Below are 11 crystals that contain carbon with their densities of states near the Fermi level. The values come from revPBE calculations run in GPAW 26.7.0. The structures come from an earlier relaxation with PBEsol. The mean atomic mass is given for reference. It is derived from the formula, not computed.

```json
[
  {"crystal": "Si4Ge3C", "structure": "Amm2", "mean atomic mass (u)": 42.78, "DOS within 0.2 eV of the Fermi level (states/eV per atom)": 0.112},
  {"crystal": "ZnSnTeC", "structure": "R3m", "mean atomic mass (u)": 80.93, "DOS within 0.2 eV of the Fermi level (states/eV per atom)": 0.117},
  {"crystal": "Si3Ge2C", "structure": "P3m1", "mean atomic mass (u)": 40.25, "DOS within 0.2 eV of the Fermi level (states/eV per atom)": 0.122},
  {"crystal": "SnC7", "structure": "P3m1", "mean atomic mass (u)": 25.35, "DOS within 0.2 eV of the Fermi level (states/eV per atom)": 0.135},
  {"crystal": "ZrHfWC3", "structure": "P3m1", "mean atomic mass (u)": 81.60, "DOS within 0.2 eV of the Fermi level (states/eV per atom)": 0.250},
  {"crystal": "SnGeSiC", "structure": "Pmm2", "mean atomic mass (u)": 57.86, "DOS within 0.2 eV of the Fermi level (states/eV per atom)": 0.275},
  {"crystal": "HfTiCN", "structure": "P4/mmm", "mean atomic mass (u)": 63.09, "DOS within 0.2 eV of the Fermi level (states/eV per atom)": 0.299},
  {"crystal": "ZrTaWC3", "structure": "P3m1", "mean atomic mass (u)": 82.01, "DOS within 0.2 eV of the Fermi level (states/eV per atom)": 0.344},
  {"crystal": "ZrNbWC3", "structure": "P3m1", "mean atomic mass (u)": 67.33, "DOS within 0.2 eV of the Fermi level (states/eV per atom)": 0.358},
  {"crystal": "ZrGeSnC", "structure": "Pmm2", "mean atomic mass (u)": 73.64, "DOS within 0.2 eV of the Fermi level (states/eV per atom)": 0.458},
  {"crystal": "TiCrCN", "structure": "R3m", "mean atomic mass (u)": 31.47, "DOS within 0.2 eV of the Fermi level (states/eV per atom)": 0.664}
]
```

The density of states near the Fermi level is highest for TiCrCN, at 0.664 states/eV per atom, and lowest for Si4Ge3C, at 0.112 states/eV per atom. The density of states near the Fermi level and the mean atomic mass show no clear relation in this table. Taken as a group, the 3 crystals that contain silicon have a mean density of states near the Fermi level of 0.170 states/eV per atom. The remaining crystals have a mean of 0.328 states/eV per atom. Whether all of these crystals can be made is not answered by such calculations. Some exist only on paper.